### Computed formation energy, density of states near the Fermi level, density and volume per atom of selected crystals that contain indium

For 10 crystals that contain indium, the table reports the formation energy, density of states near the Fermi level, density and volume per atom, computed at the PBEsol level in VASP.

```
crystal,formation energy (eV/atom),DOS within 0.2 eV of the Fermi level (states/eV per atom),density (g/cm³),volume per atom (Å³)
GaIn3Te3Se (Cm),-0.30,0.420,6.7,27.0
In2CuSn2 (I4/mmm),0.04,0.420,7.7,22.8
In2B3Sb3As2 (Cm),0.22,0.364,6.3,20.3
In4Ag (I4_1/a),0.00,0.446,7.8,24.1
In4AsP3 (R-3m),-0.03,0.494,6.2,20.9
InCuAg (Imma),0.04,0.290,9.4,16.9
Ga2InAsN2 (Imm2),-0.13,0.158,6.2,15.9
Al2InBAs4 (P3m1),-0.05,0.044,4.6,21.8
InCuSe2 (R3m),-0.36,0.128,5.8,24.0
Sr2VInO6 (P4/mmm),-2.44,0.077,5.7,12.7
```

- The density of states near the Fermi level ranges from 0.044 states/eV per atom for Al2InBAs4 to 0.494 states/eV per atom for In4AsP3.
- As a tendency, the density is higher for crystals whose density of states near the Fermi level is higher.
- One case that departs from this is In4AsP3, whose density of states near the Fermi level of 0.494 states/eV per atom exceeds the 0.290 states/eV per atom of InCuAg, while its density of 6.2 g/cm³ is lower than the 9.4 g/cm³ of InCuAg.